Below are 8 crystals of space group P4mm. Their density of states near the Fermi level and maximum atomic spin moment come from calculations with PW91, run in SIESTA 5.4.2. The crystal structures were relaxed beforehand with PBEsol, a different method from the one used for these values. The mean atomic mass follows from the formula alone. No calculation of the crystal is needed for it.

<table>
<tr><th>crystal</th><th>DOS within 0.2 eV of the Fermi level (states/eV per atom)</th><th>max. spin moment of an atom (μB)</th><th>mean atomic mass (u)</th></tr>
<tr><td>Mn2Cu2PbAs</td><td>0.42</td><td>3.8</td><td>87</td></tr>
<tr><td>ScFeBC</td><td>0.56</td><td>1.6</td><td>31</td></tr>
<tr><td>MnFeNiPd</td><td>0.65</td><td>3.7</td><td>69</td></tr>
<tr><td>Mn2Cu2BiAs</td><td>0.53</td><td>3.8</td><td>87</td></tr>
<tr><td>BiFeO3</td><td>0.17</td><td>3.9</td><td>63</td></tr>
<tr><td>Li2Cr2CS</td><td>0.67</td><td>0.4</td><td>27</td></tr>
<tr><td>Mn2Cu2AsP</td><td>0.63</td><td>2.4</td><td>57</td></tr>
<tr><td>Mn2Cu2SbAs</td><td>0.58</td><td>3.7</td><td>72</td></tr>
</table>

The largest maximum atomic spin moment in this set belongs to BiFeO3, and the smallest maximum atomic spin moment belongs to Li2Cr2CS. Their values are 3.9 μB and 0.4 μB. Sorting the rows by maximum atomic spin moment reveals a pattern. Crystals whose maximum atomic spin moment is larger tend to have a density of states near the Fermi level that is lower, though not in every case.

MnFeNiPd and ScFeBC go against this tendency. MnFeNiPd has the larger maximum atomic spin moment of the two (3.7 μB and 1.6 μB), but its density of states near the Fermi level of 0.65 states/eV per atom is higher than that of ScFeBC, which is 0.56 states/eV per atom. The 5 crystals that contain manganese have a mean maximum atomic spin moment of 3.5 μB. For the rest, the mean is 2.0 μB.